# Computed band gaps of crystals of space group F-43m

This table collects calculated values of band gaps for 7 crystals of space group F-43m. The calculations used PBEsol as implemented in SIESTA 5.4.2. The calculations start from structures relaxed with another method, PBE. The column of mean atomic masses is taken from the formulas rather than computed.

\begin{tabular}{lrr}
\hline
crystal & mean atomic mass (u) & band gap (eV) \\
\hline
TiNbAlMo & 65.93 & 0.000 \\
AlFeNiRu & 60.65 & 0.000 \\
K2MgPbO4 & 46.71 & 1.113 \\
K2MgSnO4 & 35.65 & 1.725 \\
K2MgGeO4 & 29.89 & 2.383 \\
GaAlN2 & 31.18 & 2.655 \\
K2MgSiO4 & 24.32 & 2.761 \\
\hline
\end{tabular}

The band gap falls steadily in the series K2MgSiO4 2.761 eV, K2MgGeO4 2.383 eV, K2MgSnO4 1.725 eV, K2MgPbO4 1.113 eV, in which one element descends its group. The band gap and the mean atomic mass broadly run in opposite directions. The tendency does not hold for GaAlN2 and K2MgGeO4. Although the band gap is larger for GaAlN2, at 2.655 eV compared with 2.383 eV, its mean atomic mass of 31.18 u is higher than the 29.89 u of K2MgGeO4. A mean band gap of 1.996 eV holds for the 4 crystals that contain potassium. The rest have a mean of 0.885 eV.